The table below lists the gap between filled and empty levels and defect formation energy of 13 selenium vacancies, all calculated with PBE+D3(BJ) in GPAW 26.7.0.

| crystal | crystal structure | defect | gap between filled and empty levels (eV) | defect formation energy (eV) |
|---|---|---|---|---|
| Hf2Se3S | P3m1 | Se vacancy (site 1 of 6), cell of 35 atoms | 0.000 | 3.54 |
| Hf3Se5S | Cm | Se vacancy (site 2 of 5), cell of 26 atoms | 0.000 | 3.53 |
| W3MoSe8 | P-6m2 | Se vacancy (site 3 of 4), cell of 35 atoms | 0.656 | 3.20 |
| Mo4TeSe7 | P3m1 | Se vacancy (site 5 of 7), cell of 35 atoms | 0.000 | 3.09 |
| WMoSe4 | P-6m2 | Se vacancy (next to 3 Mo), −1.2% biaxial strain in the (0001) plane, cell of 23 atoms | 0.283 | 3.02 |
| MoSeS | Cm | Se vacancy (site 2 of 3), cell of 26 atoms | 0.392 | 2.85 |
| Ga4SeS3 | Imm2 | Se vacancy, cell of 31 atoms | 0.570 | 2.69 |
| ScSb3Te2Se4 | R3m | Se vacancy (next to 3 Sb and 3 Sc), cell of 29 atoms | 0.272 | 2.58 |
| Bi4Se3 | R-3m | Se vacancy (6-fold site), cell of 27 atoms | 0.030 | 2.19 |
| In2SeS | R3m | Se vacancy, cell of 27 atoms | 0.862 | 1.99 |
| Sb2Te2Se | R3m | Se vacancy, cell of 34 atoms | 0.037 | 1.73 |
| HfSe2 | CdI2 type | Se vacancy, −1.5% biaxial strain in the (0001) plane, cell of 26 atoms | 0.000 | 1.44 |
| Sb2Se3 | Pnma | Se vacancy (2-fold site), cell of 39 atoms | 0.331 | 1.25 |

The defect formation energy is highest for the Se vacancy in Hf2Se3S (3.54 eV) and lowest for the Se vacancy in Sb2Se3 (1.25 eV). No clear tendency links the defect formation energies to the gaps between filled and empty levels of these crystals. Splitting the table, the mean defect formation energy is 1.85 eV for the 3 crystals that contain antimony and 2.75 eV for the remaining ones.

The defects considered carry no charge, and the energies assume that atoms are exchanged with the pure elements.